## Crystals with the rock-salt structure: volume per atom, transverse speed of sound and longitudinal speed of sound

So what's in the table: 14 crystals with the rock-salt structure, with volume per atom, transverse speed of sound and longitudinal speed of sound for each, worked out using r2SCAN+rVV10 in VASP.

| crystal | volume per atom (Å³) | transverse speed of sound (km/s) | longitudinal speed of sound (km/s) |
|---|---|---|---|
| TiC | 10.1 | 6.305 | 10.4 |
| ZrC | 13.0 | 5.154 | 8.4 |
| TiAs | 17.2 | 3.519 | 6.2 |
| LiCl | 16.3 | 3.490 | 5.8 |
| ZnO | 9.7 | 3.248 | 6.5 |
| GeSe | 21.9 | 2.935 | 4.8 |
| CdO | 13.0 | 2.603 | 5.3 |
| CdS | 20.1 | 2.594 | 4.8 |
| SnS | 24.1 | 2.558 | 4.5 |
| SnSe | 26.7 | 2.311 | 4.1 |
| YBi | 31.2 | 2.166 | 3.7 |
| SnSb | 28.5 | 2.117 | 3.8 |
| PbSe | 29.1 | 1.947 | 3.4 |
| PbTe | 34.2 | 1.847 | 3.2 |

Crystals with a higher longitudinal speed of sound mostly have a smaller volume per atom. It doesn't hold for TiAs compared with CdO. Its longitudinal speed of sound is higher (6.2 km/s against 5.3 km/s), yet its volume per atom, at 17.2 Å³, is larger than that of CdO, at 13.0 Å³. Look at GeSe 21.9 Å³, SnSe 26.7 Å³, PbSe 29.1 Å³. Only one element changes, going down the group, and volume per atom goes up steadily. The range of volume per atom runs from 9.7 Å³ for ZnO up to 34.2 Å³ for PbTe.